## Young's modulus and formation energy of crystals that contain molybdenum

The table lists the Young's modulus and formation energy of 9 crystals that contain molybdenum, calculated with PET-OMat-S in UPET 0.3.1.

| crystal | structure | Young's modulus (GPa) | formation energy (eV/atom) |
|---|---|---|---|
| Nb5Mo3 | R32 | 136 | 0.082 |
| LuNbMo4 | F-43m | 140 | 0.025 |
| MoAs | NiAs type | 243 | -0.150 |
| TaAl2W3Mo2 | C2 | 276 | -0.109 |
| Nb3AlPtMo3 | Pmm2 | 204 | -0.264 |
| TaWMoN3 | R3 | 454 | -0.637 |
| MoB | I4_1/amd | 420 | -0.496 |
| Ni2Mo3 | C2/m | 235 | 0.000 |
| Ta2Nb2MoC5 | Imm2 | 426 | -0.439 |

On the whole, entries whose Young's modulus is higher show a lower formation energy. TaAl2W3Mo2 runs against this trend: its Young's modulus is higher than that of Nb3AlPtMo3 (276 GPa against 204 GPa), yet its formation energy, at -0.109 eV/atom, is higher than the -0.264 eV/atom of Nb3AlPtMo3. Of all entries, TaWMoN3 has the highest Young's modulus, at 454 GPa, and Nb5Mo3 the lowest, at 136 GPa. For the 3 crystals that contain tantalum, the mean Young's modulus is 385 GPa, compared with 230 GPa for all other entries.